In a series of VASP 6.6.1 calculations with r2SCAN, the change in volume per atom and distance to the site's neighbours were determined for 13 point defects in crystals that contain carbon, and the table summarizes the outcome.

| crystal | crystal structure | defect | change in volume (%) | mean distance to neighbours (Å) |
|---|---|---|---|---|
| Zr6CN5 | P-3m1 | 20% S | 7.70 | 2.672 |
| Ti4CN3 | Cmmm | 8.33% F | 1.38 | 2.303 |
| HfTi2CN2 | P-3m1 | Zr-doped, cell of 24 atoms | 2.33 | 2.260 |
| Mg2C3 | Pnnm | Ba-doped, cell of 30 atoms | 6.43 | 2.707 |
| Si5Ge2SnC2 | R3m | 16.7% B | 0.30 | 2.149 |
| SnC | P6_3mc | P-doped, cell of 32 atoms | 3.71 | 2.467 |
| Si7SnC8 | R3m | 4.76% P | -0.25 | 1.836 |
| TaNbCN | P3m1 | 11.1% Se | 3.64 | 2.452 |
| MoSi4C5 | P3m1 | As-doped, cell of 40 atoms | 3.24 | 2.394 |
| CoCO3 | R-3c | 12.5% B | -0.75 | 1.377 |
| Zr3HfCN3 | P3m1 | 8.33% O | 0.10 | 2.449 |
| TaNbC2 | P-6m2 | Zr-doped, cell of 32 atoms | 0.89 | 2.231 |
| Ti3AlC | Pm-3m | 14.3% Pb | 0.89 | 3.025 |

The calculated distance to the site's neighbours reaches its largest value for Ti3AlC with 14.3% Pb, namely 3.025 Å, and its smallest for CoCO3 with 12.5% B, namely 1.377 Å. Crystals with a larger distance to the site's neighbours tend to have a larger change in volume per atom as well, although the trend is not strict. One pair that departs from this trend is Ti3AlC with 14.3% Pb and TaNbCN with 11.1% Se. Although the distance to the site's neighbours of Ti3AlC with 14.3% Pb is larger (3.025 Å compared with 2.452 Å), its change in volume per atom of 0.89 % is smaller than the 3.64 % found for TaNbCN with 11.1% Se. In the results for Zr3HfCN3 with 8.33% O and Zr-doped HfTi2CN2, the expected ordering is broken once more, as the change in volume per atom of Zr3HfCN3 with 8.33% O, 0.10 %, is smaller than the 2.33 % of Zr-doped HfTi2CN2, even though Zr3HfCN3 with 8.33% O has the larger distance to the site's neighbours, with 2.449 Å compared with 2.260 Å.